Crystals of space group P-6m2 that contain oxygen, with calculated band gap and lattice parameter a

The table lists band gap and lattice parameter a for 6 crystals of space group P-6m2 that contain oxygen. All values were calculated with PBEsol+D3(BJ) in VASP.

```
crystal    band gap (eV)  a (Å)
ZnIn2SiO6           0.00   3.33
ZnIn2GeO6           0.00   3.39
ZnIn2SnO6           0.00   3.51
KCdHCO3             1.39   5.24
KCdCClO3            1.56   5.05
KCdCO3F             1.98   5.01
```

Lattice parameter a ranges from 3.33 Å for ZnIn2SiO6 to 5.24 Å for KCdHCO3. A larger band gap mostly goes with a larger lattice parameter a in this table. An example that breaks the trend is KCdCO3F, whose band gap of 1.98 eV is larger than the 1.39 eV of KCdHCO3, but whose lattice parameter a of 5.01 Å is smaller than the 5.24 Å of KCdHCO3. Mean lattice parameter a: 3.41 Å for the 3 crystals that contain indium, 5.10 Å for the rest. The calculations say nothing about whether all these crystals can be made. Several are hypothetical.